# Point defects in crystals that contain indium and their calculated change in volume per atom and distance to the site's neighbours

This table contains the change in volume per atom and distance to the site's neighbours of 11 point defects in crystals that contain indium. All values were obtained from calculations with PET-OMat-S+D3(BJ) in UPET 0.3.1.

| crystal | crystal structure | defect | change in volume (%) | mean distance to neighbours (Å) |
|---|---|---|---|---|
| ScAlInN3 | P3m1 | 16.7% O | 4.3 | 2.498 |
| ZnIn2S4 | I-4 | 25% Sn | 2.0 | 2.577 |
| AlGa4In3Se8 | P3m1 | 25% Hg | 1.2 | 2.699 |
| AlIn3As2P2 | Pmm2 | Si-doped, cell of 32 atoms | 0.6 | 2.542 |
| InSe | P-6m2 | Pb-doped, +1.5% biaxial strain in the (0001) plane, cell of 32 atoms | 0.5 | 2.841 |
| Ga3InTe2Se2 | P3m1 | I-doped, cell of 32 atoms | 0.2 | 2.943 |
| InCuO2 | R-3m | Sn-doped, cell of 28 atoms | 0.1 | 2.121 |
| In2AsP | P3m1 | 8.33% Si | -0.2 | 2.546 |
| Ga3InSe4 | P3m1 | Zn-doped, cell of 32 atoms | -0.6 | 2.465 |
| GaInP2 | P3m1 | Fe-doped, cell of 36 atoms | -0.7 | 2.331 |
| In3SbP2 | P3m1 | S-doped, cell of 24 atoms | -2.1 | 2.650 |

The distance to the site's neighbours does not appear to follow the change in volume per atom in any consistent way across this set of crystals. Among the 4 crystals that contain selenium, the distance to the site's neighbours averages 2.737 Å, whereas the remaining crystals average 2.466 Å.